# Crystals of space group Pmmm that contain sulfur: lattice parameter b, mean nearest-neighbour distance, lattice parameter c and formation energy

For 7 crystals of space group Pmmm that contain sulfur, the lattice parameter b, mean nearest-neighbour distance, lattice parameter c and formation energy were calculated with PET-MAD-S 1.6 in UPET 0.3.1. The results are listed in the table below.

| crystal | b (Å) | mean nearest-neighbour distance (Å) | c (Å) | formation energy (eV/atom) |
|---|---|---|---|---|
| Hg2Sn2Te3S | 6.284 | 2.955 | 8.5618 | -0.2035 |
| Pb4SeS3 | 6.035 | 2.997 | 8.5384 | -0.6967 |
| Mg2Sn2Te3S | 6.130 | 2.944 | 8.4818 | -0.6552 |
| Na6CS | 5.214 | 2.578 | 8.3447 | 0.0400 |
| Sn4SeS3 | 5.882 | 2.921 | 8.3184 | -0.4177 |
| Cd4Se3S | 5.626 | 2.784 | 7.9579 | -0.6759 |
| Ge4SeS3 | 5.480 | 2.719 | 7.7544 | -0.1564 |

As a rule, a larger lattice parameter c goes with a larger mean nearest-neighbour distance, though not in every case. Compare Na6CS (lattice parameter c 8.3447 Å, mean nearest-neighbour distance 2.578 Å) with Cd4Se3S (lattice parameter c 7.9579 Å, mean nearest-neighbour distance 2.784 Å). The lattice parameter c is larger for Na6CS, but the mean nearest-neighbour distance is smaller, contrary to the tendency. Among the 4 crystals that contain selenium, the lattice parameter c averages 8.1423 Å, and among the others it averages 8.4628 Å.